Calculated formation energy, density and volume per atom for crystals that contain lead

We calculated the formation energy, density and volume per atom of 8 crystals that contain lead with MACE-MPA-0, using MACE. The results are shown in the table below. We should keep in mind that the mean atomic mass is not a calculated result. It is simply read off from the formula.

| crystal | mean atomic mass (u) | formation energy (eV/atom) | density (g/cm³) | volume per atom (Å³) |
|---|---|---|---|---|
| Cd5PbSe4S2 (Cm) | 95.77 | -0.5785 | 5.23 | 30.38 |
| Sr2CaPbO (P4/mmm) | 87.70 | -1.5367 | 5.49 | 26.53 |
| Si3Ge2PbC6 (P31m) | 42.40 | 0.3179 | 5.60 | 12.58 |
| TlPbI3 (Cmcm) | 158.46 | -0.8163 | 6.01 | 43.79 |
| PbSbBrO2 (I4mm) | 88.17 | -1.3369 | 7.08 | 20.67 |
| MnPbAsP (P3m1) | 92.01 | 0.1110 | 7.53 | 20.29 |
| SrRu2PbO6 (Amm2) | 59.30 | -1.4858 | 7.77 | 12.67 |
| Pb3Te2Se (C2/m) | 159.30 | -0.4725 | 7.86 | 33.66 |

- Of all the crystals in the table, TlPbI3 has the largest volume per atom, at 43.79 Å³, and Si3Ge2PbC6 has the smallest volume per atom, at 12.58 Å³.
- The volume per atom and the mean atomic mass tend to go together here. In most cases, a crystal whose volume per atom is larger also has a mean atomic mass that is higher, although there can be exceptions.
- Sr2CaPbO does not follow this pattern. Its volume per atom of 26.53 Å³ is larger than the 20.29 Å³ of MnPbAsP, yet its mean atomic mass, 87.70 u, is lower than that of MnPbAsP (92.01 u).